## Computed minimum direct gap and effective electron mass for a set of single layers

The table lists the minimum direct gap and effective electron mass of 7 single layers, calculated with LDA in Quantum ESPRESSO. Before these calculations, the structures had been relaxed using r2SCAN.

```
crystal  minimum direct gap (eV)  electron mass (mₑ)
SiPH6F                       5.0                 0.5
HfSn3S8                      1.1                 0.3
Al2TeSe                      1.8                 0.4
PH6CF                        4.5                 0.8
In2TeSe                      1.0                 0.2
GePH6F                       4.4                 0.5
ZrSn3S8                      1.1                 0.4
```

The effective electron mass and the minimum direct gap tend to go up and down together across the table. SiPH6F does not follow this pattern: its minimum direct gap is larger than that of PH6CF (5.0 eV against 4.5 eV), yet its effective electron mass is smaller (0.5 mₑ against 0.8 mₑ). Among the 3 crystals that contain fluorine, the effective electron mass averages 0.6 mₑ. Among the remaining crystals it averages 0.3 mₑ. The effective electron mass is largest for PH6CF, at 0.8 mₑ, and smallest for In2TeSe, at 0.2 mₑ.